## Crystals that contain scandium: product of resistivity and mean free path, density and minimum optical phonon frequency

Listed below are 6 crystals that contain scandium with their product of resistivity and mean free path, density and minimum optical phonon frequency, each worked out in the unnamed plane-wave code with PBEsol.

| crystal | resistivity × mean free path (×10⁻¹⁶ Ω m²) | density (g/cm³) | min. optical phonon at Γ (cm⁻¹) |
|---|---|---|---|
| Sc3Sb2S (P-3m1) | 23.5 | 5.219 | 100 |
| Sc3InB (Pm-3m) | 17.3 | 4.342 | 117 |
| Sc2ZnGa (P4/mmm) | 14.4 | 5.190 | 59 |
| Sc2In (P6_3/mmc) | 14.0 | 5.087 | 69 |
| ScTa5 (P-62m) | 11.8 | 14.126 | -51 |
| Sc4O (Pm-3m) | 8.3 | 3.600 | 214 |

On the whole, crystals with a higher density have a lower minimum optical phonon frequency, though not every pair follows this. Not all crystals follow this pattern. The density is higher for Sc3Sb2S (5.219 g/cm³) than for Sc2ZnGa (5.190 g/cm³), whereas the minimum optical phonon frequency of Sc3Sb2S (100 cm⁻¹) is higher than that of Sc2ZnGa (59 cm⁻¹). The minimum optical phonon frequency ranges from -51 cm⁻¹ for ScTa5 up to 214 cm⁻¹ for Sc4O.

Negative values in the phonon table are how imaginary frequencies are written here. When one appears, the structure is not stable in the form shown.